Crystals that contain scandium: band gap, formation energy and volume per atom

This page collects 11 crystals that contain scandium together with their band gap, formation energy and volume per atom, which we calculated with r2SCAN using the unnamed code. Note on the columns: the mean atomic mass follows from the formula alone and does not depend on the calculations.

```
crystal,structure,band gap (eV),mean atomic mass (u),formation energy (eV/atom),volume per atom (Å³)
YScN2,Pmmn,0.45,40.47,-2.03,13.040
Ba2ScAl3O8,P3,4.26,37.75,-3.33,15.757
ScIn4SbAs5N,P3m1,0.00,84.55,-0.20,27.227
ScBiO4,I-4,2.78,52.99,-1.74,26.692
ScCu2N2Cl,P-6m2,0.00,39.25,-0.41,12.861
Sc3AgN,Pm-3m,0.00,51.35,-1.01,17.274
YScO3,Pnma,5.06,36.37,-3.87,12.249
ScCr2,P6_3/mmc,0.00,49.65,0.38,14.733
LaScTe,P4/nmm,0.00,103.82,-1.10,28.122
Sc2O3,Ia-3,4.44,27.58,-3.87,11.894
YScAlN3,Imm2,0.96,33.81,-1.64,11.603
```

- Of all the crystals in the table, LaScTe has the largest volume per atom at 28.122 Å³, while YScAlN3 has the smallest at 11.603 Å³.
- On the whole, the mean atomic mass follows the volume per atom: where the volume per atom is larger, the mean atomic mass tends to be higher too.
- The tendency does not hold for Ba2ScAl3O8 and YScN2. Although the volume per atom of Ba2ScAl3O8 is larger (15.757 Å³ against 13.040 Å³), its mean atomic mass is lower than that of YScN2 (37.75 u against 40.47 u).
- Splitting the table helps here: the 3 crystals that contain yttrium reach a mean volume per atom of 12.297 Å³, and the remaining ones 19.320 Å³.

Not every crystal here is necessarily one that can be made. Calculations of this kind do not settle that question, and some entries exist only on paper.